### Fermi velocity, degree of spin polarisation near the Fermi level, net spin moment per atom and density for a set of crystals that contain chromium

The following table gathers 7 crystals that contain chromium, together with their Fermi velocity, degree of spin polarisation near the Fermi level, net spin moment per atom and density as calculated at the optB86b-vdW level in VASP.

| crystal | mean Fermi velocity (×10⁵ m/s) | degree of spin polarisation (%) | net moment per atom (μB) | density (g/cm³) |
|---|---|---|---|---|
| TaCrN2 (P4/mmm) | 6.2 | 4 | 0.573 | 10.981 |
| TiCrN2 (P4/mmm) | 5.1 | 9 | 0.602 | 5.812 |
| TaCrC2 (P4/mmm) | 3.2 | 45 | 0.507 | 10.448 |
| CrFeNiCu (P4mm) | 2.5 | 22 | 0.626 | 8.573 |
| Cr2GaCo (Heusler) | 1.8 | 32 | 1.353 | 7.818 |
| Cr2TlCo (Heusler) | 1.8 | 52 | 1.783 | 10.145 |
| ZnCrFeNi (P4mm) | 1.7 | 6 | 1.507 | 7.767 |

As for the Fermi velocity, the two ends of the range are marked by TaCrN2 with 6.2 ×10⁵ m/s and by ZnCrFeNi with 1.7 ×10⁵ m/s. On the whole, the Fermi velocity falls as the net spin moment per atom rises: where the net spin moment per atom is larger, the Fermi velocity is usually lower. Contrary to this tendency, TaCrN2 has a larger net spin moment per atom than TaCrC2 (0.573 μB against 0.507 μB), while its Fermi velocity is higher (6.2 ×10⁵ m/s against 3.2 ×10⁵ m/s).